## Calculated defect formation energy and maximum gap near the Fermi level of point defects in crystals that contain scandium

Each row gives the calculated defect formation energy and maximum gap near the Fermi level of one of 13 point defects in crystals that contain scandium (PBEsol, Quantum ESPRESSO 7.5).

<table>
<tr><th>crystal</th><th>crystal structure</th><th>defect</th><th>defect formation energy (eV)</th><th>max. gap near the Fermi level (eV)</th></tr>
<tr><td>ScAl2GaO6</td><td>R3</td><td>Ga-on-Sc antisite, cell of 40 atoms</td><td>4.08</td><td>4.31</td></tr>
<tr><td>YSc4N5</td><td>I4/m</td><td>N vacancy (next to 4 Sc and 2 Y), cell of 39 atoms</td><td>3.22</td><td>0.21</td></tr>
<tr><td>Sc2CdO4</td><td>spinel</td><td>Sc-on-Cd antisite, cell of 28 atoms</td><td>-3.65</td><td>3.14</td></tr>
<tr><td>ScZnInO4</td><td>R3m</td><td>In-on-Zn antisite, cell of 49 atoms</td><td>0.55</td><td>1.77</td></tr>
<tr><td>CuScO2</td><td>R-3m</td><td>O vacancy, cell of 27 atoms</td><td>5.35</td><td>1.55</td></tr>
<tr><td>YScInN3</td><td>P3m1</td><td>Sc-on-In antisite, cell of 24 atoms</td><td>-4.23</td><td>0.89</td></tr>
<tr><td>Sc3InN4</td><td>Cmmm</td><td>In vacancy, cell of 31 atoms</td><td>4.89</td><td>0.80</td></tr>
<tr><td>YScAl2N4</td><td>R-3m</td><td>Y-on-Al antisite, cell of 32 atoms</td><td>0.40</td><td>0.28</td></tr>
<tr><td>ScGaN2</td><td>R-3m</td><td>Sc vacancy, cell of 27 atoms</td><td>8.69</td><td>1.79</td></tr>
<tr><td>ScGaO3</td><td>P6_3/mmc</td><td>H interstitial, cell of 31 atoms</td><td>1.03</td><td>2.11</td></tr>
<tr><td>ScInN2</td><td>P3m1</td><td>In-on-Sc antisite, cell of 36 atoms</td><td>3.62</td><td>1.37</td></tr>
<tr><td>Sc2AlIn2N5</td><td>Imm2</td><td>N vacancy (site 1 of 5), cell of 29 atoms</td><td>2.07</td><td>0.64</td></tr>
<tr><td>Sc3In2N5</td><td>R-3m</td><td>N vacancy (next to 6 Sc), cell of 29 atoms</td><td>3.82</td><td>0.56</td></tr>
</table>

The defect formation energy does not follow the maximum gap near the Fermi level in any clear way here. With maximum gap near the Fermi level 1.77 eV for the In-on-Zn antisite in ScZnInO4 and 1.79 eV for the Sc vacancy in ScGaN2, the two are close, yet their defect formation energies differ clearly: 0.55 eV against 8.69 eV. Mean defect formation energy: -0.20 eV for the 3 crystals that contain yttrium, 3.04 eV for the rest. The Sc vacancy in ScGaN2 has the highest defect formation energy in the table, 8.69 eV, and the Sc-on-In antisite in YScInN3 the lowest, -4.23 eV.